**The change in volume per atom and distance to the site's neighbours of point defects in crystals that contain scandium**

The table below holds the change in volume per atom and distance to the site's neighbours of 13 point defects in crystals that contain scandium. All values were calculated with PET-MAD-S 1.6+D3(BJ) in UPET 0.3.1.

<table>
<tr><th>crystal</th><th>crystal structure</th><th>defect</th><th>change in volume (%)</th><th>mean distance to neighbours (Å)</th></tr>
<tr><td>ScAl3C3</td><td>P6_3/mmc</td><td>Pb-doped, cell of 56 atoms</td><td>1.9</td><td>2.23</td></tr>
<tr><td>Y2ScGaN4</td><td>R-3m</td><td>Al-doped, cell of 32 atoms</td><td>-0.9</td><td>2.19</td></tr>
<tr><td>Sc2Ni2BiSb</td><td>R3m</td><td>Cu-doped, cell of 24 atoms</td><td>0.9</td><td>2.68</td></tr>
<tr><td>ScAlN2</td><td>R-3m</td><td>Ge-doped, cell of 28 atoms</td><td>0.7</td><td>2.06</td></tr>
<tr><td>YScPt2Bi2</td><td>P-4m2</td><td>Sn-doped, cell of 24 atoms</td><td>-0.6</td><td>2.72</td></tr>
<tr><td>Sc3Zn2InO8</td><td>Cm</td><td>Zr-doped, cell of 28 atoms</td><td>1.2</td><td>2.02</td></tr>
<tr><td>Sc2Ga3InN6</td><td>Pm</td><td>Sn-doped, cell of 24 atoms</td><td>2.4</td><td>2.19</td></tr>
<tr><td>Sc2InN3</td><td>Immm</td><td>25% Zr</td><td>2.0</td><td>2.25</td></tr>
<tr><td>Y2ScInN4</td><td>R3m</td><td>Ti-doped, cell of 32 atoms</td><td>-1.4</td><td>2.20</td></tr>
<tr><td>YSc4AlN6</td><td>C2</td><td>4.17% C</td><td>0.5</td><td>2.24</td></tr>
<tr><td>Y2Sc3N5</td><td>Immm</td><td>10% C</td><td>1.3</td><td>2.33</td></tr>
<tr><td>Sc3AlN4</td><td>I4/mmm</td><td>Sn-doped, cell of 32 atoms</td><td>0.6</td><td>2.22</td></tr>
<tr><td>Sc3In2N5</td><td>R-3m</td><td>6.67% S</td><td>4.0</td><td>2.50</td></tr>
</table>

Of the crystals listed, Sc3In2N5 with 6.67% S has the largest change in volume per atom, at 4.0 %, and Ti-doped Y2ScInN4 the smallest change in volume per atom, at -1.4 %. No evident pattern links the distance to the site's neighbours to the change in volume per atom among these crystals. Nearly equal in distance to the site's neighbours (2.19 Å and 2.20 Å), Sn-doped Sc2Ga3InN6 and Ti-doped Y2ScInN4 differ clearly in change in volume per atom (2.4 % and -1.4 %). A mean change in volume per atom of -0.2 % holds for the 5 crystals that contain yttrium, and one of 1.7 % for the others.